Calculated band gaps of crystals of three elements

Calculations with PBE0 in VASP gave the band gaps of 10 crystals of three elements, which the table reports. The crystal structures were relaxed beforehand with PBEsol. The calculations do not determine the mean atomic mass, which the formula gives.

\begin{tabular}{lrrr}
\hline
crystal & structure & band gap (eV) & mean atomic mass (u) \\
\hline
SnPb3Te4 & Cmmm & 1.263 & 156 \\
Ga2In3As5 & Imm2 & 1.221 & 86 \\
Ga3SbAs2 & Imm2 & 1.688 & 80 \\
TiNiSn & half-Heusler & 1.398 & 75 \\
Cs2PtCl6 & Fm-3m & 4.223 & 75 \\
Cu7AgO4 & C2/m & 2.598 & 51 \\
Ga2InN3 & C222 & 2.577 & 49 \\
ScGa3N4 & Pm-3m & 2.040 & 39 \\
Zr3TiO8 & I-42m & 5.862 & 37 \\
ZrTiO4 & I4\_1/a & 5.575 & 34 \\
\hline
\end{tabular}

The band gap ranges from 1.221 eV for Ga2In3As5 to 5.862 eV for Zr3TiO8. Ordering the crystals by band gap shows that the mean atomic mass is generally lower where the band gap is larger. Compared with ScGa3N4, Cs2PtCl6 has a larger band gap (4.223 eV against 2.040 eV) but a mean atomic mass that is higher (75 u against 39 u). This pair runs against the tendency. Averaged over the 3 crystals that contain oxygen, the band gap is 4.678 eV. For the remaining crystals it is 2.059 eV.